We calculated maximum atomic spin moments for 9 crystals of space group I4/mmm with LDA, running CP2K. The values follow. Mean atomic mass needs no calculation and is derived from the formula.

```
crystal   mean atomic mass (u)  max. spin moment of an atom (μB)
MnSi2                     37.0                             1.057
Na2MnF4                   25.3                             4.727
MnCd2O4                   49.1                             2.599
CsMn2P2                   60.9                             1.942
Fe3Ni                     56.6                             2.575
Mn3Ni                     55.9                             0.000
CaCo2P2                   44.0                             0.521
Fe2Ni                     56.8                             2.441
LaCo2As2                  81.3                             0.798
```

The table shows no clear tendency connecting maximum atomic spin moment with mean atomic mass. The largest maximum atomic spin moment is that of Na2MnF4, at 4.727 μB, and the smallest is that of Mn3Ni, at 0.000 μB.